Calculated values of the defect formation energy and maximum shift of a host atom are given below for 9 point defects in crystals that contain selenium. They were obtained with LDA, using CP2K 2026.2.

```
crystal      crystal structure                                                                                     defect  defect formation energy (eV)  max. shift of a host atom (Å)
Pb6SeS5                  P-3m1                                                  S vacancy (site 3 of 3), cell of 35 atoms                         2.216                          0.082
Sn4Te2SeS                 P2/m  S-on-Te antisite (site 1 of 2), −1.5% biaxial strain in the (001) plane, cell of 32 atoms                        -0.319                          0.155
Mo2TeSe2S                 P3m1                                                         Mo-on-S antisite, cell of 24 atoms                         5.573                          0.170
SnSe2                CdI2 type                                                               Se vacancy, cell of 26 atoms                         0.594                          0.242
Ga4TeSeS2                 P3m1                                                        Ga-on-Te antisite, cell of 32 atoms                         1.761                          0.320
CdPb3Te2Se2               R-3m                                         Se-on-Pb antisite (next to 6 Se), cell of 32 atoms                         1.981                          0.348
TiSeS                     P3m1                                                          Se interstitial, cell of 28 atoms                         2.576                          0.410
TiMoTe2Se2               P-6m2                                                               Te vacancy, cell of 23 atoms                         1.495                          0.596
GaCuSe2                  I-42d                                                          Ga interstitial, cell of 33 atoms                         2.528                          1.747
```

For these crystals, knowledge of the maximum shift of a host atom gives no clear indication of the defect formation energy. Among the crystals listed, the Mo-on-S antisite in Mo2TeSe2S has the highest defect formation energy, at 5.573 eV, whereas the lowest defect formation energy, -0.319 eV, belongs to the S-on-Te antisite in Sn4Te2SeS.